Covered here: 8 films with (100) faces, each with its work function, mean nearest-neighbour distance and surface energy as calculated by PBE in CP2K 2026.2.

| crystal | crystal structure | film | work function (eV) | mean nearest-neighbour distance (Å) | surface energy (J/m²) |
|---|---|---|---|---|---|
| ZrNiSi2(100) | Pmn2_1 | 7.7 Å | 4.163 | 2.430 | 1.36 |
| WSiGe(100) | I4mm | 9.8 Å | 4.855 | 2.610 | 2.25 |
| Li2Au5(100) | C2/m | 9.4 Å | 4.236 | 2.735 | 0.61 |
| RuAs2(100) | Pnnm | 8.2 Å | 4.654 | 2.426 | 1.96 |
| TiSi(100) | Cmmm | 3.6 Å | 3.735 | 2.675 | 1.66 |
| OsB2(100) | Pmmn | 7.2 Å | 5.147 | 1.898 | 2.62 |
| HfNi2Si2(100) | I4/mmm | 7.4 Å | 4.753 | 2.358 | 2.27 |
| NbAs(100) | I4_1md | 3.4 Å | 4.909 | 2.540 | 1.68 |

Among all entries, OsB2(100) shows the highest surface energy (2.62 J/m²) and Li2Au5(100) the lowest (0.61 J/m²). Surface energy and mean nearest-neighbour distance tend to move in opposite directions here: where the surface energy is higher, the mean nearest-neighbour distance is usually smaller. Consider WSiGe(100) and ZrNiSi2(100). Although the surface energy of WSiGe(100) is higher (2.25 J/m² against 1.36 J/m²), its mean nearest-neighbour distance is larger: 2.610 Å against 2.430 Å.